What follows are calculated elastic constant C33, minimum direct gap, lattice parameter a and longitudinal speed of sound for 8 crystals of space group R3m. I did the calculations in CP2K 2026.2 at the PBE+D3(BJ) level.

| crystal | C33 (GPa) | minimum direct gap (eV) | a (Å) | longitudinal speed of sound (km/s) |
|---|---|---|---|---|
| AlBSbAs | 190.95 | 1.30 | 3.83 | 5.7 |
| GaBSbAs | 179.42 | 0.81 | 3.86 | 5.2 |
| Al4AsP3 | 165.86 | 2.27 | 3.90 | 7.3 |
| Al5As3P2 | 155.77 | 2.17 | 3.95 | 6.5 |
| AlInP2 | 145.87 | 1.56 | 4.01 | 5.8 |
| AlGaSbAs | 122.17 | 0.37 | 4.19 | 4.7 |
| ZnHgS2 | 120.12 | 0.38 | 3.98 | 3.9 |
| InAlSb2 | 91.36 | 0.40 | 4.49 | 4.0 |

Of all the crystals here, Al4AsP3 has the highest longitudinal speed of sound, 7.3 km/s, and ZnHgS2 the lowest longitudinal speed of sound, 3.9 km/s. Where the longitudinal speed of sound is higher, the minimum direct gap is mostly larger as well.

AlGaSbAs and ZnHgS2 don't fit the trend. Although AlGaSbAs has the higher longitudinal speed of sound (4.7 km/s versus 3.9 km/s), its minimum direct gap is smaller: 0.37 eV against 0.38 eV. I averaged the longitudinal speed of sound separately: 6.5 km/s for the 3 crystals that contain phosphorus, and 4.7 km/s for the rest.